Using VASP 6.6.1, PBE calculations were carried out for 7 point defects in crystals that contain nitrogen. The table holds their calculated maximum atomic spin moment and distance to the site's neighbours.

```
crystal    crystal structure                            defect  max. spin moment of an atom (μB)  mean distance to neighbours (Å)
Zr2BrN2Cl                  –  V-doped, sheet, cell of 24 atoms                             0.807                            1.958
Al2InN3               Cmc2_1        Cd-doped, cell of 36 atoms                             0.240                            2.283
Sr3CrN3               P6_3/m        In-doped, cell of 28 atoms                             0.059                            2.176
YScAl4N6                  Cm                           8.33% C                             0.317                            1.983
Hf3Si3N8                  R3                           12.5% C                             0.367                            1.904
GaAlN2                  P3m1        Mn-doped, cell of 32 atoms                             3.503                            1.984
Si3Ge3N8                  C2        Al-doped, cell of 28 atoms                             0.075                            1.889
```

The largest distance to the site's neighbours in the table belonged to Cd-doped Al2InN3 (2.283 Å), the smallest to Al-doped Si3Ge3N8 (1.889 Å). No clear relation between the distance to the site's neighbours and the maximum atomic spin moment appeared in this table. YScAl4N6 with 8.33% C and Mn-doped GaAlN2 had nearly the same distance to the site's neighbours (1.983 Å and 1.984 Å) but clearly different maximum atomic spin moments (0.317 μB and 3.503 μB).